### Table: elastic constant C33 and basal-plane Drude plasma energy for crystals that contain aluminium

Here I collect 14 crystals that contain aluminium together with their elastic constant C33 and basal-plane Drude plasma energy. All values come from my own r2SCAN calculations in the unnamed plane-wave code.

```
crystal  structure  C33 (GPa)  basal-plane Drude plasma energy (eV)
AlRh          P3m1        360                                  7.06
Al3CuPt       P3m1        318                                  5.62
AlCuPt        P3m1        305                                  6.73
AlCu2Pt      P-3m1        304                                  7.42
Al3NiCu       P3m1        303                                  5.92
Al3CoCu       P3m1        302                                  5.14
AlCuPt2      I-4m2        280                                  5.03
AlCuRu2      I-4m2        275                                  4.23
TiAl2Cu      P-6m2        260                                  5.06
TiNb2Al     P4/mmm        241                                  4.23
Al3CuAg       P3m1        204                                  6.17
TiAl2Cu     P4/mmm        198                                  4.41
Ti2AlCu     P4/mmm        177                                  3.99
BaAlGa       P-6m2         71                                  3.30
```

Of the crystals in the table, AlRh has the highest elastic constant C33 (360 GPa) and BaAlGa the lowest (71 GPa). As a rough rule, the higher the elastic constant C33, the higher the basal-plane Drude plasma energy, with some exceptions. Compare AlCuPt2 and Al3CuAg. The elastic constant C33 is 280 GPa for AlCuPt2 and 204 GPa for Al3CuAg, the basal-plane Drude plasma energy 5.03 eV and 6.17 eV. Here the crystal with the higher elastic constant C33 has the lower basal-plane Drude plasma energy, contrary to the trend.